Calculated mean nearest-neighbour distance and density of 11 crystals of four elements (PBE+D3(BJ), VASP). The mean atomic mass is not calculated but follows from the formula.

```
crystal      structure  mean nearest-neighbour distance (Å)  mean atomic mass (u)  density (g/cm³)
CaZnAsI           P3m1                               2.6930                  76.8            4.071
Ti2VSnSe8        P-3m1                               2.5759                  74.8            5.772
Ge2TeSeS2         P3m1                               2.5468                  69.3            5.277
TaBiSe2S2           Cm                               2.5442                 102.0            7.054
ZrHfTi2Se8        Pmm2                               2.5372                  83.1            5.758
Mo4Te2Se3S3         Pm                               2.4853                  81.0            6.798
NbWMo2S8            Cm                               2.4086                  60.4            5.720
TiMoSe2O2        P-6m2                               2.3208                  55.6            6.161
Al3In3As2N4       P3m1                               2.1606                  52.6            5.598
YB3As2N6          P3m1                               1.7794                  29.6            4.198
B4AsPN2           Imm2                               1.7065                  22.1            2.904
```

Of all entries, CaZnAsI has the largest mean nearest-neighbour distance and B4AsPN2 the smallest mean nearest-neighbour distance, at 2.6930 Å and 1.7065 Å. In most cases a crystal with a higher mean atomic mass also has a larger mean nearest-neighbour distance. Compared with CaZnAsI, TaBiSe2S2 has the higher mean atomic mass (102.0 u against 76.8 u), yet its mean nearest-neighbour distance of 2.5442 Å is smaller than the 2.6930 Å of CaZnAsI.